For 12 point defects in crystals that contain manganese, the maximum atomic spin moment, density of states near the Fermi level and substitution energy were calculated with PBEsol in VASP. The values are given below.

```
crystal,crystal structure,defect,max. spin moment of an atom (μB),DOS within 0.4 eV of the Fermi level (states/eV per atom),substitution energy (eV)
Sr2TiMnO6,P4/mmm,"V-doped, cell of 40 atoms",2.9,0.07,1.3
Ti2MnFeO6,R3,"Cu-doped, cell of 40 atoms",3.9,0.34,1.2
MnCuSb,I-4m2,"Ge-doped, cell of 24 atoms",3.8,0.38,0.1
MnCo2Si,Heusler,"In-doped, cell of 32 atoms",3.0,0.41,2.2
Mn6Ni16P7,Fm-3m,"Cl-doped, cell of 29 atoms",3.4,0.52,4.0
CsMn2P2,I4/mmm,"Ba-doped, cell of 25 atoms",1.8,0.70,-1.1
Mn2CoIrGe2,P-6m2,"Ru-doped, cell of 36 atoms",2.8,0.73,0.2
MnAlCo2,Heusler,"Cu-doped, cell of 32 atoms",2.7,0.73,1.0
BaMn2P2,I4/mmm,"Se-doped, cell of 25 atoms",1.5,0.73,0.3
MnFeNi6,Fm-3m,"Zn-doped, cell of 32 atoms",3.1,0.90,-0.2
MnN,zinc blende,"S-doped, cell of 32 atoms",1.3,0.96,0.8
Mn3Sn,P6_3/mmc,"Pb-doped, cell of 24 atoms",1.7,1.10,1.3
```

Where the maximum atomic spin moment is larger, the density of states near the Fermi level is mostly lower. Against the tendency, the density of states near the Fermi level of Zn-doped MnFeNi6 is higher than that of Ba-doped CsMn2P2 (0.90 states/eV per atom against 0.70 states/eV per atom), although Zn-doped MnFeNi6 has the larger maximum atomic spin moment (3.1 μB against 1.8 μB).

Only neutral defects were considered, and atoms were taken as exchanged with the pure elements.